Below are 8 point defects in crystals that contain thallium with their maximum atomic spin moment and maximum gap near the Fermi level, all computed with PBEsol using GPAW.

\begin{tabular}{lrrrr}
\hline
crystal & crystal structure & defect & max. spin moment of an atom (μB) & max. gap near the Fermi level (eV) \\
\hline
TlPF6 & R-3m & Pb-doped, cell of 32 atoms & 0.26 & 4.8 \\
Tl2SiF6 & Fm-3m & Tl vacancy, cell of 35 atoms & 0.33 & 4.5 \\
AlTlF4 & P4/mmm & 6.25\% O & 0.38 & 3.1 \\
NaCa2TlI6 & Amm2 & Te-doped, cell of 30 atoms & 0.29 & 2.6 \\
TlGeF3 & – & Zn-doped, sheet, cell of 20 atoms & 0.29 & 1.7 \\
VTl3Se4 & I-43m & 6.25\% P & 0.13 & 1.1 \\
Tl3AsS3 & R3m & Sn-doped, +1.6\% biaxial strain in the (0001) plane, cell of 28 atoms & 0.14 & 0.5 \\
InTlSe2 & I4/mcm & 25\% Mg & 0.06 & 0.2 \\
\hline
\end{tabular}

No crystal in the table exceeds AlTlF4 with 6.25% O in maximum atomic spin moment (0.38 μB), and none falls below InTlSe2 with 25% Mg (0.06 μB). A larger maximum atomic spin moment generally goes with a larger maximum gap near the Fermi level here, though not in every case. Not every pair fits. Although the maximum atomic spin moment of AlTlF4 with 6.25% O is larger than that of Pb-doped TlPF6 (0.38 μB, 0.26 μB), its maximum gap near the Fermi level, 3.1 eV, is smaller than the 4.8 eV of Pb-doped TlPF6.